The table lists the band gap and effective electron mass of 8 crystals that contain oxygen, calculated with MGGAC in VASP. Before these calculations, PBEsol relaxes the crystal structures. The mean atomic mass is not a result of the calculations but follows from the formula.

```
crystal,mean atomic mass (u),band gap (eV),electron mass (mₑ)
LaCu2BiSe2O2 (P4mm),83.12,0.90,0.26
SrTiO3 (Amm2),36.70,2.62,0.67
BaTiO3 (Amm2),46.64,2.79,0.79
CaTiO3 (Amm2),27.19,2.99,0.78
ZrWMoO8 (Cm),45.36,3.43,0.93
BaSrSnO4 (Cmc2_1),58.24,3.98,0.42
Ba3SrSn2O8 (Cm),61.79,4.00,0.41
BaSr3Sn2O8 (Cm),54.69,4.03,0.42
```

The effective electron mass peaks at 0.93 mₑ for ZrWMoO8 and bottoms out at 0.26 mₑ for LaCu2BiSe2O2. The effective electron mass and the mean atomic mass largely move in opposite directions.

BaTiO3 breaks the pattern relative to SrTiO3. Its effective electron mass is larger (0.79 mₑ against 0.67 mₑ), and still its mean atomic mass is higher (46.64 u against 36.70 u). The tendency fails again for ZrWMoO8 against CaTiO3. With 0.93 mₑ, ZrWMoO8 has a larger effective electron mass than CaTiO3 with 0.78 mₑ, while its mean atomic mass, 45.36 u, is higher than the 27.19 u of CaTiO3. Averaged over the 3 crystals that contain tin, the effective electron mass is 0.42 mₑ. The remaining crystals average 0.69 mₑ.